# Density and volume per atom of crystals that contain strontium

For 11 crystals that contain strontium I calculated the density and volume per atom with PET-OMat-S, using UPET, and collected the results below.

| crystal | structure | density (g/cm³) | volume per atom (Å³) |
|---|---|---|---|
| CsSrAl7Ge | P4mm | 3.388 | 23.623 |
| SrMnFeBiO6 | R3 | 6.904 | 12.107 |
| SrLiAlIn2P4 | P-42m | 3.454 | 25.376 |
| Sr4TeSe3 | Pm-3m | 4.484 | 33.097 |
| BaSrZnAs2 | P3m1 | 4.847 | 30.160 |
| SrZnPdSi2 | I-4m2 | 5.577 | 18.792 |
| BaSrZr2O6 | P4/mmm | 5.626 | 14.858 |
| CsSrI3 | P1 | 3.616 | 55.221 |
| Sr3Mn2O8 | R-3m | 4.493 | 14.234 |
| SrZr2PbO6 | P4/mmm | 6.516 | 14.610 |
| SrCa | CsCl type | 2.229 | 47.562 |

- CsSrI3 has the largest volume per atom in the table at 55.221 Å³, and SrMnFeBiO6 the smallest at 12.107 Å³.
- Volume per atom and density tend to move in opposite directions here. The crystals with a larger volume per atom mostly show a lower density.
- This does not hold for Sr4TeSe3 and CsSrAl7Ge, though: the volume per atom of Sr4TeSe3 is larger (33.097 Å³ compared with 23.623 Å³), yet its density is higher than that of CsSrAl7Ge (4.484 g/cm³ compared with 3.388 g/cm³).
- Why is Sr4TeSe3 denser than CsSrAl7Ge when its atoms take up more room? Its atoms are heavier on average, 89.37 u compared with 48.20 u. Since density is the mean atomic mass divided by the volume per atom, that is enough to explain it.
- SrZnPdSi2 and Sr3Mn2O8 are another exception: SrZnPdSi2 has the larger volume per atom (18.792 Å³ against 14.234 Å³), yet its density is higher (5.577 g/cm³ against 4.493 g/cm³).
- Density is mean atomic mass over volume per atom. For SrZnPdSi2 the volume per atom is larger than for Sr3Mn2O8, but the mean atomic mass is higher too, 63.12 u against 38.52 u, and by enough to make SrZnPdSi2 the denser of the two.